This table gives calculated values of the minimum direct gaps for 17 crystals of space group R3m. The calculations used HSE03 as implemented in VASP 6.6.1. The crystal structures had been relaxed with r2SCAN before these calculations. The column for mean atomic mass is derived from the formula rather than from the calculations.

```
crystal      minimum direct gap (eV)  mean atomic mass (u)
Al4GaAsP4                       2.53                 37.65
ZnPbTeS                         1.79                108.06
HgCdTe2                         0.33                142.05
Al2In3As5                       0.85                 77.30
In5As4P                         0.37                 90.48
Zn2SeS                          2.45                 60.45
Ge4SnTe4Se                      0.84                 99.86
Al5Sb2P3                        1.15                 47.14
AlTlAsP                         0.67                 84.31
Mg4CdSe2S3                      2.98                 46.38
Al3In2As3P2                     1.56                 59.73
Al3GaInP5                       2.02                 42.04
Cd2SeS                          1.49                 83.96
Zn4CdSe2S3                      2.22                 62.81
Ga5As4P                         1.39                 67.93
Al5As4P                         2.69                 46.56
B5Sb2P3                         1.93                 39.05
```

As a rule, a larger minimum direct gap goes with a lower mean atomic mass, though the pattern is not strict. One counterexample is ZnPbTeS, whose minimum direct gap of 1.79 eV is larger than that of Al2In3As5 (0.85 eV), although its mean atomic mass, 108.06 u, is higher than the 77.30 u of Al2In3As5.